## Calculated substitution energy, distance to the site's neighbours and change in volume per atom for sodium-doped crystals that contain carbon

Calculations with PET-MAD-S 1.6 in UPET 0.3.1 provide the substitution energy, distance to the site's neighbours and change in volume per atom of the 8 sodium-doped crystals that contain carbon compiled below.

\begin{tabular}{lrrrrr}
\hline
crystal & crystal structure & defect & substitution energy (eV) & mean distance to neighbours (Å) & change in volume (\%) \\
\hline
ZrTiC2 & R-3m & Na-doped, cell of 28 atoms & 6.6 & 2.412 & 0.2 \\
ZrHf3C4 & Pmmm & Na-doped, cell of 32 atoms & 6.5 & 2.432 & 0.4 \\
Zr3Ta2C5 & R-3m & Na-doped, cell of 30 atoms & 4.7 & 2.430 & 0.1 \\
HfTiCN & R3m & Na-doped, cell of 28 atoms & 4.2 & 2.338 & 0.1 \\
Sc4C3 & I-43d & Na-doped, cell of 28 atoms & 3.8 & 2.469 & 0.8 \\
ZrHfCN & R3m & Na-doped, cell of 28 atoms & 3.8 & 2.420 & 0.4 \\
ZrHfC & Pmn2\_1 & Na-doped, cell of 24 atoms & 3.1 & 2.435 & 1.1 \\
Sc2C & CdI2 type & Na-doped, cell of 27 atoms & 2.2 & 2.574 & 2.9 \\
\hline
\end{tabular}

The smallest distance to the site's neighbours in the table is that of Na-doped HfTiCN (2.338 Å), and the largest distance to the site's neighbours is that of Na-doped Sc2C (2.574 Å). For the majority of entries, a larger change in volume per atom is accompanied by a larger distance to the site's neighbours. Comparing Na-doped ZrTiC2 with Na-doped Zr3Ta2C5 gives a counterexample. The change in volume per atom of Na-doped ZrTiC2 (0.2 %) exceeds that of Na-doped Zr3Ta2C5 (0.1 %), while the distance to the site's neighbours of Na-doped ZrTiC2 (2.412 Å) is smaller than that of Na-doped Zr3Ta2C5 (2.430 Å). The mean distance to the site's neighbours is 2.406 Å among the 4 crystals that contain hafnium and 2.471 Å among the remainder. All defects are taken as neutral. Their energies are given for atoms exchanged with the pure elements.